**Worked example: the minimum optical phonon frequency and volume per atom of crystals of four elements**

For 14 crystals of four elements, the minimum optical phonon frequency and volume per atom were computed with SevenNet-l3i5. The program used was SevenNet. The table summarises the results.

| crystal | structure | min. optical phonon at Γ (cm⁻¹) | volume per atom (Å³) |
|---|---|---|---|
| ZnCdW2O8 | P2 | 74 | 12.45 |
| TiMoCN | R3m | 96 | 10.21 |
| Sr2TiPbO6 | I4/m | -79 | 13.72 |
| MnFe2Co8Ni | Cmm2 | 100 | 11.33 |
| HfTiW2Si4 | Pmm2 | 43 | 15.74 |
| AlCuGeAs2 | Pmmm | -49 | 20.75 |
| CaHf2SnO6 | P4/mmm | -153 | 14.01 |
| Cu5Ag7Sn3Sb | Pmm2 | 20 | 17.64 |
| Zr2HfCrN4 | R3m | 82 | 11.29 |
| TiNbPb2O6 | P4/mmm | -39 | 13.24 |
| CoPd2PtSi4 | Pm | 53 | 14.29 |
| Sc2Co2N3Cl3 | P-6m2 | -153 | 15.76 |
| TaSi7Ge4C4 | P3m1 | 11 | 15.12 |
| Ti4VCN4 | R3m | 111 | 9.56 |

Averaged over the 3 crystals that contain carbon, the minimum optical phonon frequency comes to 73 cm⁻¹, compared with -9 cm⁻¹ for the others. Broadly speaking, the volume per atom decreases as the minimum optical phonon frequency increases in this set, so that a higher minimum optical phonon frequency generally means a smaller volume per atom.

The trend does not hold for Cu5Ag7Sn3Sb and CaHf2SnO6. Although the minimum optical phonon frequency of Cu5Ag7Sn3Sb is higher (20 cm⁻¹ compared with -153 cm⁻¹), its volume per atom of 17.64 Å³ is larger than the 14.01 Å³ of CaHf2SnO6. HfTiW2Si4 and Sr2TiPbO6 likewise do not follow the pattern. Of the two, HfTiW2Si4 has the higher minimum optical phonon frequency (43 cm⁻¹, compared with -79 cm⁻¹ for Sr2TiPbO6). Its volume per atom, however, is larger, with 15.74 Å³ for HfTiW2Si4 and 13.72 Å³ for Sr2TiPbO6. The table lists phonon frequencies, and by convention an imaginary frequency is written as a negative number. When one appears, we conclude that the structure, in this form, is not stable.